# Table of point defects in crystals that contain selenium with defect formation energy and gap between filled and empty levels

The table lists defect formation energy and gap between filled and empty levels for 14 point defects in crystals that contain selenium. We compute all values with PBE+D3(BJ) in VASP 6.6.1.

| crystal | crystal structure | defect | defect formation energy (eV) | gap between filled and empty levels (eV) |
|---|---|---|---|---|
| ScSbTe2Se | R3m | Te interstitial, cell of 36 atoms | 2.276 | 0.4 |
| InSe | P6_3/mmc | Se vacancy, cell of 31 atoms | 1.367 | 0.4 |
| W3MoSeS7 | P3m1 | S vacancy (site 7 of 7), cell of 47 atoms | 3.356 | 0.2 |
| SnSeS | P3m1 | Se vacancy (site 1 of 3), cell of 35 atoms | 1.290 | 0.2 |
| HfSnSe4 | P-3m1 | Se vacancy (next to 3 Sn), cell of 23 atoms | 1.394 | 0.2 |
| Mo4Se3S5 | P3m1 | Se vacancy (site 3 of 3), cell of 35 atoms | 2.744 | 0.2 |
| Ga7InSe8 | P3m1 | Ga vacancy (site 4 of 7), cell of 47 atoms | 2.581 | 0.0 |
| PtSnSe2S2 | P3m1 | Sn interstitial, cell of 25 atoms | 0.267 | 0.0 |
| Sb2SeSI2 | Pmn2_1 | Li interstitial, cell of 25 atoms | -0.813 | 0.0 |
| Ga2TeSe | P-6m2 | Ga vacancy (next to 1 Ga and 3 Se), cell of 31 atoms | 2.600 | 0.0 |
| Ti2Sn2SeS7 | P3m1 | Sn-on-Ti antisite (next to 6 S), cell of 36 atoms | 2.889 | 0.0 |
| BiSb3Te4Se2 | R3m | Sb-on-Te antisite (site 2 of 4), cell of 30 atoms | 0.871 | 0.0 |
| WSeS | P-3m1 | W vacancy (next to 6 S), cell of 35 atoms | 5.824 | 0.0 |
| Ga3InTeSe3 | P3m1 | Ga vacancy (next to 1 Ga and 3 Se), −0.75% biaxial strain in the (0001) plane, cell of 31 atoms | 1.349 | 0.0 |

For the defect formation energy, the W vacancy in WSeS leads the table with 5.824 eV, and the Li interstitial in Sb2SeSI2 comes last with -0.813 eV. The defect formation energy and the gap between filled and empty levels vary here without any clear connection. The defects are neutral, and their energies refer to atoms exchanged with the pure elements.